## Calculated mean nearest-neighbour distance and surface energy of films that contain magnesium

UPET calculations with PET-OMat-S provided the mean nearest-neighbour distance and surface energy of the 9 films that contain magnesium in the table.

```
crystal          crystal structure    film  mean nearest-neighbour distance (Å)  surface energy (J/m²)
KMgSb(100)                  P4/nmm  19.4 Å                                3.124                  0.399
MgZn2N2(11-20)               P-3m1   6.6 Å                                1.910                  1.062
MgCd3Te4(11-20)                R3m   6.9 Å                                2.802                  0.238
MgS(10-10)                  P6_3mc   7.0 Å                                2.399                  0.573
LiMg(110)                CsCl type   4.8 Å                                3.031                  0.576
MgNiO2(10-10)                 R-3m   5.2 Å                                1.945                  2.159
MgZn3O4(010)                  Amm2   7.9 Å                                1.916                  2.451
EuMg2Bi2(0001)               P-3m1  15.3 Å                                3.008                  0.446
Mg4CdO5(010)                  Immm   4.4 Å                                2.146                  0.685
```

The surface energy ranges from 0.238 J/m² for MgCd3Te4(11-20) to 2.451 J/m² for MgZn3O4(010). Where the surface energy is higher, the mean nearest-neighbour distance is mostly smaller. LiMg(110) and MgCd3Te4(11-20) are one exception. LiMg(110) has the higher surface energy of the two, 0.576 J/m² compared with 0.238 J/m², while its mean nearest-neighbour distance, 3.031 Å, is larger than that of MgCd3Te4(11-20), 2.802 Å. Averaged over the 3 crystals that contain oxygen, the surface energy is 1.765 J/m². Over the other crystals it is 0.549 J/m². MgS(10-10) and LiMg(110) differ little in surface energy, 0.573 J/m² compared with 0.576 J/m², but considerably in mean nearest-neighbour distance, 2.399 Å compared with 3.031 Å.